The table covers 8 films with (110) faces that contain arsenic. Each row gives band gap, electron affinity and ionisation energy as calculated with LDA, using GPAW. The geometries are those relaxed with PBE, a separate step with another method.

```
crystal         crystal structure                     film  band gap (eV)  electron affinity (eV)  ionisation energy (eV)
In5Sb2As3(110)                  –  11 Å, Sb at the surface            0.3                   4.282                    4.57
Ga5Sb2As3(110)                  –  10 Å, Sb at the surface            0.3                   4.415                    4.70
InAs(110)                       –  11 Å, As at the surface            0.5                   4.442                    4.96
Al3SbAs2(110)                   –  12 Å, Sb at the surface            0.5                   4.483                    4.97
GaAs(110)                       –  10 Å, As at the surface            0.8                   4.377                    5.17
Ga5As3P2(110)                   –   10 Å, P at the surface            0.8                   4.523                    5.31
AlAs(110)             zinc blende                   18.2 Å            0.9                   4.589                    5.51
Al3As2P(110)                    –   12 Å, P at the surface            1.0                   4.579                    5.56
```

The ionisation energy and the band gap mostly go together. A higher ionisation energy usually comes with a larger band gap. Of the crystals in the table, 3 contain antimony. Their mean band gap is 0.4 eV, against 0.8 eV for the others.